### Crystals that contain iodine: band gap and density

Listed here are 16 crystals that contain iodine with their band gap and density. The values come from calculations with optB88-vdW, run in SIESTA 5.4.2.

| crystal | band gap (eV) | density (g/cm³) |
|---|---|---|
| KI (rock salt) | 4.1 | 3.24 |
| LiI (wurtzite) | 4.6 | 3.31 |
| MgI2 (CdI2 type) | 3.4 | 4.38 |
| CsGeI2F (Pm) | 1.2 | 4.46 |
| Ba3SnI8 (P3m1) | 1.7 | 4.47 |
| CsGeI2Br (Pmm2) | 0.7 | 4.56 |
| YTaIBr7 (P1) | 1.1 | 4.79 |
| ZrTiI2N2 (Pmm2) | 0.4 | 5.07 |
| Sb2Te2ICl (P3m1) | 0.6 | 5.26 |
| MoPI (P-6m2) | 0.0 | 5.56 |
| Ga2BiI (P-6m2) | 0.0 | 5.63 |
| SnPb3I8 (P3m1) | 2.1 | 5.71 |
| Au2P3TeI2 (Pm) | 0.0 | 6.78 |
| AuPTeI (Pmc2_1) | 0.0 | 7.08 |
| Au2PTe3I2 (Pm) | 0.0 | 7.42 |
| AuTe2I (Pmma) | 0.0 | 7.67 |

Ga2BiI and SnPb3I8 have nearly the same density, 5.63 g/cm³ and 5.71 g/cm³, but clearly different band gaps, 0.0 eV and 2.1 eV. A higher density goes, on the whole, with a smaller band gap. Compared with CsGeI2Br, SnPb3I8 has a higher density, 5.71 g/cm³ against 4.56 g/cm³. Even so, its band gap of 2.1 eV is larger than that of CsGeI2Br, 0.7 eV. Averaged over the 4 crystals that contain phosphorus, the band gap is 0.0 eV, against 1.7 eV for the rest.